Calculated shear modulus, volume per atom and maximum zone-centre phonon frequency without LO shift of crystals that contain phosphorus

The table lists the shear modulus, volume per atom and maximum zone-centre phonon frequency without LO shift of 11 crystals that contain phosphorus. All values were calculated with PBEsol in the unnamed plane-wave code.

| crystal | shear modulus (GPa) | volume per atom (Å³) | max. phonon at Γ, no LO shift (cm⁻¹) |
|---|---|---|---|
| Ga3AsP2O12 (C2) | 24.66 | 13.249 | 1154.9 |
| In3SbAsP (Imm2) | 25.05 | 29.235 | 284.7 |
| In6SbP5 (P3m1) | 27.45 | 26.803 | 323.0 |
| AlIn5As2P4 (Cm) | 32.28 | 25.326 | 395.0 |
| Ga3SbAsP (Cm) | 41.08 | 23.520 | 349.5 |
| Al5As2P3 (I-4m2) | 43.15 | 21.379 | 451.3 |
| AlP (zinc blende) | 45.67 | 20.464 | 434.1 |
| Ga2AsP (Pmn2_1) | 47.26 | 21.312 | 364.7 |
| TaNbP2 (Pmma) | 67.87 | 15.720 | 398.1 |
| AlGa3PN3 (Cm) | 80.70 | 13.090 | 592.0 |
| Nb2As3P (Cm) | 98.54 | 17.241 | 348.2 |

Compare the volume per atom with the maximum zone-centre phonon frequency without LO shift. Where the volume per atom is larger, the maximum zone-centre phonon frequency without LO shift tends to be lower. Compare AlIn5As2P4 with Nb2As3P. AlIn5As2P4 has a volume per atom of 25.326 Å³, Nb2As3P one of 17.241 Å³. Still, AlIn5As2P4 has a higher maximum zone-centre phonon frequency without LO shift, with 395.0 cm⁻¹ against 348.2 cm⁻¹. A similar volume per atom does not mean a similar maximum zone-centre phonon frequency without LO shift. Ga3AsP2O12 and AlGa3PN3 show this. Their volumes per atom are 13.249 Å³ and 13.090 Å³, their maximum zone-centre phonon frequencies without LO shift 1154.9 cm⁻¹ and 592.0 cm⁻¹. Split the table into two groups. The 4 crystals that contain gallium have a mean maximum zone-centre phonon frequency without LO shift of 615.3 cm⁻¹. The rest have a mean of 376.3 cm⁻¹. No crystal in the table has a maximum zone-centre phonon frequency without LO shift above that of Ga3AsP2O12, which is 1154.9 cm⁻¹. No crystal has one below that of In3SbAsP, which is 284.7 cm⁻¹.